## Crystals that contain cadmium compared by band gaps

For 16 crystals that contain cadmium, the table gives band gaps as calculated with HSE06+D3(BJ) in VASP 6.6.1. The crystal structures were relaxed beforehand with another method, PBE. The mean atomic mass is not a result of the calculations but follows directly from the formula.

| crystal | band gap (eV) | mean atomic mass (u) |
|---|---|---|
| CdHgTeSe (R3m) | 0.29 | 130 |
| ZnCdHgTe3 (P3m1) | 0.73 | 127 |
| CdHgSeS (P3m1) | 0.72 | 106 |
| Be2CdHgTe4 (P3m1) | 1.47 | 105 |
| Cd5PbSe6 (P3m1) | 1.56 | 104 |
| CdSe (wurtzite) | 1.51 | 96 |
| Cd6Se5S (P3m1) | 1.54 | 92 |
| ZnCd3Se4 (P-43m) | 1.60 | 90 |
| Cd8TeSe3S4 (Pm) | 1.05 | 87 |
| Cd5TeSeS3 (Imm2) | 1.32 | 86 |
| Be2CdHgSe4 (P3m1) | 1.50 | 81 |
| Be2CdHgS4 (P3m1) | 2.17 | 57 |
| Zn2CdS3 (P3m1) | 2.55 | 57 |
| ZnCdSn2O6 (R3) | 2.76 | 51 |
| CdCuF3 (P2/m) | 2.38 | 47 |
| ZnCdGe2O6 (R3) | 3.40 | 42 |

With 3.40 eV, ZnCdGe2O6 has the largest band gap in the table, while CdHgTeSe has the smallest, 0.29 eV. As a rule, a larger band gap goes with a lower mean atomic mass in this table. Compare Cd5PbSe6 with Cd5TeSeS3: Cd5PbSe6 has the larger band gap, 1.56 eV against 1.32 eV, and still its mean atomic mass (104 u) is higher than that of Cd5TeSeS3 (86 u).